Calculated band gaps of crystals that contain gallium

Using GPAW 26.7.0 with PW91, we calculated the band gaps of 17 crystals that contain gallium. The results are tabulated here. The structures used here come from relaxations with PBEsol. Mean atomic mass is derived from composition, not from the calculations.

| crystal | structure | band gap (eV) | mean atomic mass (u) |
|---|---|---|---|
| ScAl6GaN8 | P1 | 3.7 | 24.29 |
| AlGa3O6 | Cm | 2.8 | 33.21 |
| AlGa2P3 | I-4m2 | 1.6 | 43.23 |
| Al2GaAsP2 | P3m1 | 1.2 | 43.43 |
| Ga2SnO4 | Ama2 | 3.0 | 46.02 |
| AlGaAsN | P3m1 | 0.0 | 46.41 |
| Y5GaN6 | P-6m2 | 1.0 | 49.86 |
| Ga2AsN | P3m1 | 0.0 | 57.09 |
| AlGaInSbN2 | Cm | 0.0 | 60.22 |
| GaAlAs2 | Ima2 | 1.0 | 61.64 |
| Al2GaInAs3P | Amm2 | 0.5 | 61.78 |
| AlGa2As3 | I-4m2 | 0.9 | 65.20 |
| Ga4SbAsP2 | Pmm2 | 0.4 | 67.19 |
| YMnGa | P4/nmm | 0.0 | 71.19 |
| Ga2Ag2Te3Se | Fmm2 | 0.0 | 102.12 |
| GaTlSe2 | I4/mcm | 0.3 | 108.01 |
| AlGaBi2 | P3m1 | 0.0 | 128.67 |

Crystals with a larger band gap tend to have a lower mean atomic mass. This does not hold for AlGa2As3 and AlGaAsN: AlGa2As3 has the larger band gap (0.9 eV against 0.0 eV), but its mean atomic mass is higher (65.20 u against 46.41 u).

As is common for PW91, the calculated band gaps are usually smaller than measured ones.